The calculations used SevenNet-l3i5 as implemented in SevenNet. They were carried out for 9 crystals that contain sulfur. The table gives the resulting minimum optical phonon frequency, longitudinal speed of sound and transverse speed of sound.

```
crystal           min. optical phonon at Γ (cm⁻¹)  longitudinal speed of sound (km/s)  transverse speed of sound (km/s)
TiSn3S8 (R-3m)                              51.97                               4.078                               2.3
HfSnS4 (Pc)                                 46.46                               4.009                               2.1
Rb4MoS4 (P-43m)                             18.36                               2.050                               1.0
CdHg4S5 (Imm2)                              23.31                               3.237                               1.5
NaInS2 (Pna2_1)                             50.62                               3.840                               1.8
Mg2Hg3S5 (Imm2)                             25.71                               3.552                               1.7
TiSnS4 (Pc)                                 63.46                               4.465                               2.3
ScTaPb2S6 (C2/m)                           −29.81                               3.981                               1.9
LiScNbS4 (P2/m)                             69.50                               4.626                               2.6
```

In most pairs of crystals, the one with the higher minimum optical phonon frequency also has the higher longitudinal speed of sound. CdHg4S5 and ScTaPb2S6 go against this tendency. CdHg4S5 has the higher minimum optical phonon frequency, 23.31 cm⁻¹ against −29.81 cm⁻¹. Yet its longitudinal speed of sound is lower, 3.237 km/s against 3.981 km/s. Sorted by minimum optical phonon frequency, the table starts with ScTaPb2S6 at −29.81 cm⁻¹. It ends with LiScNbS4 at 69.50 cm⁻¹. The 3 crystals that contain tin have a mean minimum optical phonon frequency of 53.96 cm⁻¹. The others have a mean of 26.28 cm⁻¹.

The phonon table lists imaginary frequencies as negative numbers. Each such entry shows that the structure is not stable in this form.